For 6 crystals of space group Pca2_1 that contain nitrogen, the lattice parameter a and lattice parameter b given below were obtained from r2SCAN calculations performed with VASP.

```
crystal   a (Å)  b (Å)
ScAlN2   5.7071   7.00
InAlN2   5.6906   6.76
AlBN2    4.8097   5.88
GaAlN2   5.4467   6.29
ZnSnN2   5.8460   6.80
BeSiN2   4.9829   5.88
```

There is a tendency for the lattice parameter b to increase along with the lattice parameter a: crystals with a larger lattice parameter a mostly have a larger lattice parameter b. Not all crystals follow this pattern. The lattice parameter a is larger for ZnSnN2 (5.8460 Å) than for ScAlN2 (5.7071 Å), whereas the lattice parameter b of ZnSnN2 (6.80 Å) is smaller than that of ScAlN2 (7.00 Å).